# Calculated formation energy and mean nearest-neighbour distance for crystals of space group Amm2 that contain tellurium

Using PBEsol in GPAW 26.7.0, we calculated the formation energy and mean nearest-neighbour distance of 6 crystals of space group Amm2 that contain tellurium, which the table below summarizes. The mean atomic mass is not a calculated result but follows directly from the chemical formula.

```
crystal        formation energy (eV/atom)  mean atomic mass (u)  mean nearest-neighbour distance (Å)
Na2NbAg4BiTe8                     -0.1332                 112.5                                 2.74
Cd3PbTe4                          -0.2670                 131.9                                 2.84
Zn4TeS3                           -0.6647                  60.7                                 2.36
Ca2Zr2Te3Se3                      -1.1422                  88.2                                 2.79
Sr2Zr2Te3Se3                      -1.2698                  97.7                                 2.85
Ba2Zr2Te3Se3                      -1.4004                 107.7                                 2.91
```

The mean nearest-neighbour distance is largest for Ba2Zr2Te3Se3 (2.91 Å) and smallest for Zn4TeS3 (2.36 Å). Where the formation energy is higher, the mean nearest-neighbour distance is usually smaller.

The trend does not hold for Na2NbAg4BiTe8 and Zn4TeS3. Although the formation energy of Na2NbAg4BiTe8 is higher (-0.1332 eV/atom compared with -0.6647 eV/atom), its mean nearest-neighbour distance is larger, at 2.74 Å against 2.36 Å. Going down the group (Ca2Zr2Te3Se3 2.79 Å, Sr2Zr2Te3Se3 2.85 Å, Ba2Zr2Te3Se3 2.91 Å), the mean nearest-neighbour distance increases at every step.